Calculations with PBE+D3(BJ), run in VASP, provide the minimum direct gap, formation energy, minimum optical phonon frequency and Young's modulus of the 10 crystals that contain hafnium in the table below.

| crystal | minimum direct gap (eV) | formation energy (eV/atom) | min. optical phonon at Γ (cm⁻¹) | Young's modulus (GPa) |
|---|---|---|---|---|
| ZrHfCl4F4 (P2) | 4.01 | -2.771 | 30.5 | 14 |
| ZrHfCl8 (P2) | 3.61 | -1.934 | 40.6 | 16 |
| HfPI (P3m1) | 1.99 | -0.908 | 80.8 | 60 |
| HfSe2 (CdI2 type) | 1.38 | -1.338 | 96.3 | 65 |
| HfSeS (P2/m) | 0.65 | -1.513 | 58.3 | 67 |
| Hf3Se2S4 (P3m1) | 1.32 | -1.575 | 20.2 | 68 |
| ZrHf4S10 (C2/m) | 0.91 | -1.689 | 49.7 | 69 |
| Hf2PtSnS8 (P2/m) | 0.74 | -1.100 | 28.1 | 70 |
| ZrHfI2N2 (R3m) | 1.94 | -1.637 | 64.1 | 70 |
| HfTiN2Cl2 (P2_1/m) | 1.10 | -1.776 | 72.0 | 81 |

The Young's modulus ranges from 14 GPa for ZrHfCl4F4 to 81 GPa for HfTiN2Cl2. As a rule, the minimum direct gap is smaller where the Young's modulus is higher. Compare ZrHfI2N2 with HfSeS: the Young's modulus is 70 GPa for ZrHfI2N2 and 67 GPa for HfSeS, while the minimum direct gap is 1.94 eV and 0.65 eV. So the crystal with the higher Young's modulus here has the larger minimum direct gap. The 3 crystals that contain chlorine have a mean Young's modulus of 37 GPa, the others a mean of 67 GPa.

The results do not tell us whether each of these crystals can be made. Some are known only on paper.